**The outward shift of the neighbours, gap between filled and empty levels and maximum shift of a host atom of point defects in crystals that contain hafnium**

The following table holds the outward shift of the neighbours, gap between filled and empty levels and maximum shift of a host atom of 10 point defects in crystals that contain hafnium. Each value was obtained from a PBEsol calculation in Quantum ESPRESSO.

\begin{tabular}{lrrrrr}
\hline
crystal & crystal structure & defect & mean outward shift of neighbours (Å) & gap between filled and empty levels (eV) & max. shift of a host atom (Å) \\
\hline
HfSnO4 & Cmmm & O vacancy (next to 1 Hf and 2 Sn), cell of 23 atoms & -0.1 & 1.005 & 0.169 \\
Sr2HfO4 & P4\_2/ncm & O vacancy (site 3 of 3), cell of 27 atoms & 0.0 & 0.730 & 0.049 \\
ZrHfO4 & I4\_1/a & Zr-on-Hf antisite, cell of 24 atoms & 0.0 & 4.208 & 0.015 \\
ZrHf3O8 & P-4m2 & Zr-on-Hf antisite (site 1 of 2), cell of 48 atoms & 0.0 & 4.329 & 0.013 \\
HfWO4 & P2\_1 & O vacancy (site 3 of 4), cell of 23 atoms & 0.1 & 0.081 & 0.189 \\
HfO2 & P4\_2/nmc & Hf vacancy, −3\% biaxial strain in the (001) plane, cell of 23 atoms & 0.1 & 0.000 & 0.247 \\
LaYHf2O7 & Imma & O vacancy (site 3 of 4), cell of 43 atoms & 0.1 & 1.335 & 0.228 \\
ZrHfTi2O8 & P2 & Hf-on-Ti antisite (site 1 of 2), cell of 24 atoms & 0.1 & 3.166 & 0.140 \\
ZrHfSi2O8 & I-4 & Si vacancy (site 2 of 2), cell of 23 atoms & 0.2 & 0.376 & 0.207 \\
HfSiO4 & Cmmm & Si vacancy, cell of 23 atoms & 0.3 & 0.000 & 0.650 \\
\hline
\end{tabular}

The maximum shift of a host atom and the gap between filled and empty levels broadly run in opposite directions. Compare the O vacancy in LaYHf2O7 with the O vacancy in Sr2HfO4. The maximum shift of a host atom is 0.228 Å for the O vacancy in LaYHf2O7 and 0.049 Å for the O vacancy in Sr2HfO4. The gap between filled and empty levels, however, is 1.335 eV for the O vacancy in LaYHf2O7 and 0.730 eV for the O vacancy in Sr2HfO4, so it is larger for the O vacancy in LaYHf2O7.